The following table summarizes the ionisation energy, electron affinity and minimum direct gap of 7 films that contain tellurium, as calculated with the unnamed code at the HSE06 level. The crystal structures had been relaxed beforehand with PBE.

```
crystal            crystal structure                    film  ionisation energy (eV)  electron affinity (eV)  minimum direct gap (eV)
HgZnTe2(11-20)                   R3m                  11.3 Å                     5.5                     4.0                    1.526
Pb6Te2SeS3(100)                 C2/m                  13.2 Å                     5.0                     3.5                    1.457
CdTe(10-10)                 wurtzite                   4.0 Å                     5.8                     3.4                    2.484
ZnCd4Te5(100)                   Imm2                   9.2 Å                     5.8                     3.6                    2.210
Zn2TeSe(11-20)                     –  8 Å, Te at the surface                     6.2                     3.1                    3.103
Cd5Te4Se(11-20)                  R3m                   9.2 Å                     5.9                     3.8                    2.092
Sn4PbTe2S3(11-20)                R3m                   8.6 Å                     4.8                     3.4                    1.463
```

The smallest minimum direct gap is obtained for Pb6Te2SeS3(100), with 1.457 eV, and the largest for Zn2TeSe(11-20), with 3.103 eV. On the whole, crystals with a larger minimum direct gap are found to have a higher ionisation energy. Contrary to this tendency, CdTe(10-10) has a larger minimum direct gap than Cd5Te4Se(11-20) (2.484 eV against 2.092 eV), while its ionisation energy is lower (5.8 eV against 5.9 eV).